# Crystals of three elements compared by shear modulus and band gap

Below are 16 crystals of three elements with their shear modulus and band gap, all computed with r2SCAN using VASP.

| crystal | structure | shear modulus (GPa) | band gap (eV) |
|---|---|---|---|
| RbCaF3 | cubic perovskite | 30 | 7.39 |
| Cs2PtH6 | Fm-3m | 6 | 4.23 |
| CdSiO3 | R-3c | 129 | 3.27 |
| LaScO3 | cubic perovskite | 97 | 3.27 |
| Sn2SeO3 | R-3m | 48 | 2.10 |
| Al2InSb3 | Imm2 | 29 | 1.26 |
| K4CdAs2 | R-3m | 8 | 0.98 |
| Si6Ge5C | P31m | 74 | 0.36 |
| MgNi2Sb | Heusler | 47 | 0.00 |
| BaAlSi | P-6m2 | 40 | 0.00 |
| ZrTaC2 | P-3m1 | 207 | 0.00 |
| InNiSb | half-Heusler | 37 | 0.00 |
| MnNi2Sb | Heusler | 30 | 0.00 |
| Y3ScP4 | Pm-3m | 65 | 0.00 |
| CdSnAs2 | R-3m | 30 | 0.00 |
| Al2SbAs | P-3m1 | 28 | 0.00 |

Here the shear modulus gives no clear indication of the band gap.